# Density of states near the Fermi level and Fermi velocity across crystals that contain silver

The density of states near the Fermi level and Fermi velocity below are computed values. We got them with PBE in Elk, for 12 crystals that contain silver. One thing to know: the crystal structures came from an earlier relaxation with PBEsol. The mean atomic mass is here for reference. It's fixed by the formula, not computed.

```json
[
  {"crystal": "Al3Ag", "structure": "Cu3Au type", "DOS within 0.2 eV of the Fermi level (states/eV per atom)": 0.34, "mean atomic mass (u)": 47, "mean Fermi velocity (×10⁵ m/s)": 12.95},
  {"crystal": "InAgSe2", "structure": "R-3m", "DOS within 0.2 eV of the Fermi level (states/eV per atom)": 0.31, "mean atomic mass (u)": 95, "mean Fermi velocity (×10⁵ m/s)": 4.57},
  {"crystal": "AgMo3", "structure": "Cu3Au type", "DOS within 0.2 eV of the Fermi level (states/eV per atom)": 0.60, "mean atomic mass (u)": 99, "mean Fermi velocity (×10⁵ m/s)": 6.38},
  {"crystal": "AgMo", "structure": "R-3m", "DOS within 0.2 eV of the Fermi level (states/eV per atom)": 0.74, "mean atomic mass (u)": 102, "mean Fermi velocity (×10⁵ m/s)": 6.04},
  {"crystal": "CuAgSn2", "structure": "P-3m1", "DOS within 0.2 eV of the Fermi level (states/eV per atom)": 0.34, "mean atomic mass (u)": 102, "mean Fermi velocity (×10⁵ m/s)": 10.70},
  {"crystal": "AgRu3", "structure": "P4/mmm", "DOS within 0.2 eV of the Fermi level (states/eV per atom)": 1.27, "mean atomic mass (u)": 103, "mean Fermi velocity (×10⁵ m/s)": 3.71},
  {"crystal": "AlAgPtRu", "structure": "F-43m", "DOS within 0.2 eV of the Fermi level (states/eV per atom)": 0.91, "mean atomic mass (u)": 108, "mean Fermi velocity (×10⁵ m/s)": 3.39},
  {"crystal": "LaAg2", "structure": "P6/mmm", "DOS within 0.2 eV of the Fermi level (states/eV per atom)": 0.90, "mean atomic mass (u)": 118, "mean Fermi velocity (×10⁵ m/s)": 4.13},
  {"crystal": "GaAgPtRu", "structure": "F-43m", "DOS within 0.2 eV of the Fermi level (states/eV per atom)": 0.92, "mean atomic mass (u)": 118, "mean Fermi velocity (×10⁵ m/s)": 3.40},
  {"crystal": "AgW", "structure": "Cmmm", "DOS within 0.2 eV of the Fermi level (states/eV per atom)": 0.67, "mean atomic mass (u)": 146, "mean Fermi velocity (×10⁵ m/s)": 5.79},
  {"crystal": "AgBi", "structure": "rock salt", "DOS within 0.2 eV of the Fermi level (states/eV per atom)": 0.49, "mean atomic mass (u)": 158, "mean Fermi velocity (×10⁵ m/s)": 11.63},
  {"crystal": "AgPt3", "structure": "Cu3Au type", "DOS within 0.2 eV of the Fermi level (states/eV per atom)": 0.87, "mean atomic mass (u)": 173, "mean Fermi velocity (×10⁵ m/s)": 4.06}
]
```

For the Fermi velocity, the two ends are Al3Ag at 12.95 ×10⁵ m/s and AlAgPtRu at 3.39 ×10⁵ m/s. Now compare the Fermi velocity with the density of states near the Fermi level. A higher Fermi velocity mostly comes with a lower density of states near the Fermi level. But look at AgMo3 and InAgSe2. AgMo3 has the higher Fermi velocity, 6.38 ×10⁵ m/s against 4.57 ×10⁵ m/s. Yet its density of states near the Fermi level is higher: 0.60 states/eV per atom against 0.31 states/eV per atom.